The following table holds 11 point defects in crystals that contain mercury. For each of them the gap between filled and empty levels and outward shift of the neighbours were calculated with PBE, and the program used was Quantum ESPRESSO.

| crystal | crystal structure | defect | gap between filled and empty levels (eV) | mean outward shift of neighbours (Å) |
|---|---|---|---|---|
| HgSnPN | P3m1 | Sn-on-Hg antisite, cell of 36 atoms | 0.000 | -0.15 |
| CdHgTeSe | R3m | Te-on-Se antisite, cell of 28 atoms | 0.000 | 0.13 |
| Na2HgO2 | I4/mmm | Na-on-Hg antisite, cell of 25 atoms | 0.000 | 0.15 |
| K4HgP2 | R-3m | P vacancy, cell of 27 atoms | 0.000 | -0.34 |
| Cd3Hg3Te4Se2 | P3m1 | Hg vacancy (site 2 of 3), cell of 35 atoms | 0.000 | -0.04 |
| Hg2SeS | P3m1 | Se vacancy, −0.75% biaxial strain in the (0001) plane, cell of 35 atoms | 0.000 | 0.52 |
| HgCdTe2 | P-4m2 | Te-on-Hg antisite, cell of 32 atoms | 0.173 | 0.14 |
| ZnHgSeS | P3m1 | S vacancy (site 2 of 4), cell of 47 atoms | 0.184 | -0.14 |
| Cs2HgPdI6 | I4/mmm | Hg-on-Pd antisite, cell of 40 atoms | 0.373 | 0.24 |
| Cd4HgS5 | R3m | Hg-on-Cd antisite (site 4 of 4), cell of 30 atoms | 0.435 | 0.02 |
| Cs4CdHgTe2 | R-3m | Cd-on-Hg antisite, −2% biaxial strain in the (0001) plane, cell of 32 atoms | 1.600 | 0.01 |

The outward shift of the neighbours is largest for the Se vacancy in Hg2SeS, at 0.52 Å, and smallest for the P vacancy in K4HgP2, at -0.34 Å. In this table, the gap between filled and empty levels and the outward shift of the neighbours show no clear relation to each other.